Yttrium vacancies: outward shift of the neighbours and density of states near the Fermi level

The table below lists the outward shift of the neighbours and density of states near the Fermi level of 10 yttrium vacancies, as calculated with r2SCAN in VASP.

```
crystal  crystal structure                                              defect  mean outward shift of neighbours (Å)  DOS within 0.4 eV of the Fermi level (states/eV per atom)
YRu3B2              P6/mmm                         Y vacancy, cell of 35 atoms                                   0.0                                                      0.786
YB2                 P6/mmm                         Y vacancy, cell of 23 atoms                                   0.0                                                      0.250
YB2C2               P4/mbm                         Y vacancy, cell of 29 atoms                                   0.0                                                      0.096
YRh              CsCl type                         Y vacancy, cell of 31 atoms                                   0.1                                                      0.422
YCI                      –                  Y vacancy, sheet, cell of 23 atoms                                   0.1                                                      0.204
YMg                  P-6m2  Y vacancy (next to 3 Mg and 9 Y), cell of 23 atoms                                   0.0                                                      0.950
YAl3              P6_3/mmc                         Y vacancy, cell of 23 atoms                                  -0.2                                                      0.393
Y                      hcp                         Y vacancy, cell of 35 atoms                                   0.0                                                      1.650
YGa2                P6/mmm                         Y vacancy, cell of 23 atoms                                   0.0                                                      0.408
YB4                 P4/mbm                         Y vacancy, cell of 39 atoms                                   0.0                                                      0.128
```

No consistent connection between the outward shift of the neighbours and the density of states near the Fermi level can be discerned in these data. The density of states near the Fermi level ranges from 0.096 states/eV per atom for the Y vacancy in YB2C2 to 1.650 states/eV per atom for the Y vacancy in Y.